For 11 crystals that contain phosphorus, we calculated the effective electron mass and minimum direct gap with GLLB-SC in GPAW, and the results are collected below. The geometries used here come from an earlier relaxation with PBE. Unlike the other columns, the mean atomic mass comes straight from the formula rather than from the calculations.

\begin{tabular}{lrrr}
\hline
crystal & mean atomic mass (u) & electron mass (mₑ) & minimum direct gap (eV) \\
\hline
GePSe3 (P2\_1/c) & 68 & 0.791 & 2.616 \\
Ga4SbAsP2 (Pmm2) & 67 & 0.057 & 0.625 \\
AlInAsP (R3m) & 62 & 0.114 & 1.495 \\
Ga5SbP4 (Imm2) & 59 & 0.093 & 1.014 \\
GaP (wurtzite) & 50 & 0.192 & 2.142 \\
AlGa4P5 (Imm2) & 46 & 0.337 & 2.771 \\
Al4SbAsP2 (Pmm2) & 46 & 0.290 & 1.413 \\
Ga2B3P2N3 (Cm) & 28 & 0.439 & 2.472 \\
BaNa2MgPNO8 (P3) & 27 & 0.867 & 7.871 \\
Al3As2PO12 (C2) & 25 & 0.752 & 7.347 \\
Li3PS4 (I-42m) & 23 & 1.304 & 4.920 \\
\hline
\end{tabular}

A larger effective electron mass tends to go with a larger minimum direct gap, although not in every case. This does not hold for GePSe3 and AlGa4P5. The effective electron mass of GePSe3 is larger (0.791 mₑ against 0.337 mₑ), but its minimum direct gap of 2.616 eV is smaller than the 2.771 eV of AlGa4P5.